**Calculated volume per atom, elastic constant C44, elastic constant C12 and shear modulus of crystals of space group P4/mmm**

The following table gathers 11 crystals of space group P4/mmm. For each of them, the volume per atom, elastic constant C44, elastic constant C12 and shear modulus were obtained by calculation with PET-OMat-S in UPET.

| crystal | volume per atom (Å³) | C44 (GPa) | C12 (GPa) | shear modulus (GPa) |
|---|---|---|---|---|
| K4SrSe2I2 | 47.9 | 3 | 13 | 2.4 |
| BaGa4Ag3 | 22.8 | 12 | 27 | 14.4 |
| Hg3SnTe2S2 | 26.6 | 14 | 38 | 15.4 |
| YCd4PO4 | 17.0 | 25 | 84 | 32.5 |
| In2Co | 19.8 | 34 | 36 | 42.8 |
| La2PN | 23.6 | 41 | 73 | 50.7 |
| Nb4Co4NiRu | 14.2 | 64 | 180 | 51.4 |
| Fe2Pd5Pt | 14.7 | 97 | 129 | 68.3 |
| TaNbP2 | 16.3 | 42 | 185 | 73.1 |
| Mn6AlCuC2 | 11.1 | 60 | 60 | 75.9 |
| NbCo6W | 11.8 | 160 | 169 | 122.6 |

The elastic constant C12 tends to follow the elastic constant C44. Crystals whose elastic constant C44 is higher mostly show a higher elastic constant C12, though not in every case. One departure from the rule is found in Fe2Pd5Pt, whose elastic constant C44 of 97 GPa is higher than the 42 GPa of TaNbP2, while its elastic constant C12 of 129 GPa is lower than the 185 GPa of TaNbP2. The same kind of exception appears when Mn6AlCuC2 is set beside YCd4PO4. Here Mn6AlCuC2 has the higher elastic constant C44 (60 GPa, compared with 25 GPa), and yet its elastic constant C12 is lower (60 GPa, compared with 84 GPa). The elastic constant C12 spans a range from 13 GPa for K4SrSe2I2 up to 185 GPa for TaNbP2.